## Band gap and ionisation energy for a set of films with (110) faces that contain arsenic

Below are 8 films with (110) faces that contain arsenic. Their band gap and ionisation energy were calculated using PBEsol+D3(BJ) as implemented in GPAW 26.7.0. The crystal structures had been relaxed beforehand with PBEsol.

| crystal | crystal structure | film | band gap (eV) | ionisation energy (eV) |
|---|---|---|---|---|
| Cd2As2O7(110) | – | 11 Å, O at the surface | 1.891 | 7.151 |
| Cd2As2SO6(110) | – | 11 Å, S at the surface | 1.823 | 6.720 |
| Cd2As2SeO6(110) | – | 11 Å, Se at the surface | 1.594 | 6.224 |
| AlAs(110) | – | 14 Å, As at the surface | 0.741 | 5.355 |
| InAs(110) | zinc blende | 10.8 Å | 0.704 | 4.808 |
| Al7Sb2As5(110) | – | 14 Å, Sb at the surface | 0.201 | 4.741 |
| MgSiAs2(110) | I-42d | 8.4 Å | 0.864 | 5.179 |
| Al7As5P2(110) | – | 14 Å, P at the surface | 0.716 | 5.411 |

In most cases a crystal with a larger band gap also has a higher ionisation energy. The tendency does not hold for MgSiAs2(110) against Al7As5P2(110): the band gap is larger for MgSiAs2(110) (0.864 eV against 0.716 eV), whereas its ionisation energy is lower (5.179 eV against 5.411 eV). Cd2As2O7(110) has the highest ionisation energy in the table (7.151 eV), and Al7Sb2As5(110) the lowest ionisation energy (4.741 eV). Averaged over the 3 crystals that contain cadmium, the ionisation energy is 6.698 eV. For the others it is 5.099 eV.